**Computed Poisson's ratio and Young's modulus of crystals that contain nitrogen**

This table holds 7 crystals that contain nitrogen. Its columns give the Poisson's ratio and Young's modulus. All values came from SevenNet-l3i5 calculations in SevenNet 0.13.0.

<table>
<tr><th>crystal</th><th>structure</th><th>Poisson's ratio</th><th>Young's modulus (GPa)</th></tr>
<tr><td>Zr2HfCN2</td><td>I4/mmm</td><td>0.27</td><td>349</td></tr>
<tr><td>HfNbCN</td><td>C2</td><td>0.28</td><td>338</td></tr>
<tr><td>Hf4TiCN4</td><td>R3m</td><td>0.28</td><td>330</td></tr>
<tr><td>TiMo3CN3</td><td>P3m1</td><td>0.34</td><td>289</td></tr>
<tr><td>Zr2HfNb2N5</td><td>I4mm</td><td>0.33</td><td>270</td></tr>
<tr><td>VCrN2</td><td>P4/mmm</td><td>0.41</td><td>145</td></tr>
<tr><td>Nb3AlGa2N8</td><td>Pm</td><td>0.34</td><td>86</td></tr>
</table>

- The highest Poisson's ratio belonged to VCrN2. It came to 0.41. The lowest belonged to Zr2HfCN2, at 0.27.
- Young's modulus and Poisson's ratio tended to move in opposite directions. A higher Young's modulus usually came with a lower Poisson's ratio.
- Compare TiMo3CN3 with Zr2HfNb2N5. The Young's modulus of TiMo3CN3 was 289 GPa, that of Zr2HfNb2N5 was 270 GPa. The Poisson's ratio came to 0.34 and 0.33. So the Poisson's ratio of TiMo3CN3 was higher, against the tendency.
- Among the crystals that contain hafnium, 4 in all, the Poisson's ratio averaged 0.29. The remaining crystals averaged 0.36.